This table gives the minimum direct gap and formation energy for 12 crystals of space group R3. The values come from calculations with PBE, done in Quantum ESPRESSO. The mean atomic mass in the table was not calculated. It is taken from the formula.

| crystal | mean atomic mass (u) | minimum direct gap (eV) | formation energy (eV/atom) |
|---|---|---|---|
| CaSc2TiO6 | 27 | 3.468 | -3.291 |
| Si3Ge | 39 | 0.644 | 0.025 |
| YGa3O6 | 39 | 2.878 | -2.184 |
| LaYAlGaO6 | 42 | 4.587 | -2.942 |
| CsLiNb2O6 | 42 | 3.992 | -2.545 |
| LiNbWO6 | 42 | 2.923 | -2.365 |
| NaTi2BiO6 | 42 | 2.865 | -2.420 |
| Zr3Ge3N8 | 43 | 1.320 | -0.594 |
| AlGa2P3 | 43 | 1.470 | -0.490 |
| Sc2SnPbO6 | 51 | 2.347 | -2.405 |
| ScBBi2O6 | 57 | 3.496 | -2.018 |
| In3BiO6 | 65 | 2.317 | -1.379 |

In most cases, a larger minimum direct gap goes with a lower formation energy. ScBBi2O6 does not fit the pattern when set beside NaTi2BiO6. Its minimum direct gap is larger (3.496 eV against 2.865 eV). Its formation energy is higher (-2.018 eV/atom against -2.420 eV/atom).